Computed maximum atomic spin moment and gap between filled and empty levels for point defects in crystals that contain magnesium

For 16 point defects in crystals that contain magnesium, the table gives the maximum atomic spin moment and gap between filled and empty levels, all calculated in the unnamed plane-wave code at the PBEsol level.

| crystal | crystal structure | defect | max. spin moment of an atom (μB) | gap between filled and empty levels (eV) |
|---|---|---|---|---|
| MgSe | zinc blende | far pair of Mn dopants, cell of 54 atoms | 4.257 | 1.8 |
| Mg2SiO4 | Cmc2_1 | B-doped, cell of 42 atoms | 0.513 | 0.7 |
| Mg2TiO4 | spinel | 12.5% Cl | 0.335 | 0.5 |
| Mg2SeS | R3m | H interstitial, cell of 33 atoms | 0.478 | 0.5 |
| MgBe4Se4S | Imm2 | Sb-doped, cell of 50 atoms | 0.153 | 0.4 |
| Mg2V2O7 | C2/m | F-doped, cell of 33 atoms | 0.485 | 0.1 |
| Mg2AlAgS4 | I-42m | Fe-doped, cell of 64 atoms | 3.171 | 0.1 |
| Mg3ZnSi4N8 | P1 | N vacancy (site 2 of 8), cell of 31 atoms | 0.068 | 0.1 |
| Mg4ZnO5 | Immm | N-doped, cell of 50 atoms | 0.380 | 0.1 |
| MgMnCr4Se8 | F-43m | Cd-doped, cell of 28 atoms | 4.043 | 0.0 |
| Mg4Si2GeSnN8 | P1 | Mg-on-Si antisite (site 2 of 2), cell of 32 atoms | 0.258 | 0.0 |
| MgVO2 | C2/m | Sr-doped, cell of 32 atoms | 2.076 | 0.0 |
| MgTe | wurtzite | Si-doped, cell of 36 atoms | 0.698 | 0.0 |
| MgGeN2 | R-3m | far pair of C dopants, cell of 28 atoms | 0.258 | 0.0 |
| MgSiN2 | Pna2_1 | 12.5% Se | 0.073 | 0.0 |
| MgZn7O8 | P3m1 | P-doped, cell of 48 atoms | 0.249 | 0.0 |

There is no clear connection between the gap between filled and empty levels and the maximum atomic spin moment for these crystals. On average, the maximum atomic spin moment is 2.233 μB for the 4 crystals that contain selenium and 0.714 μB for the rest.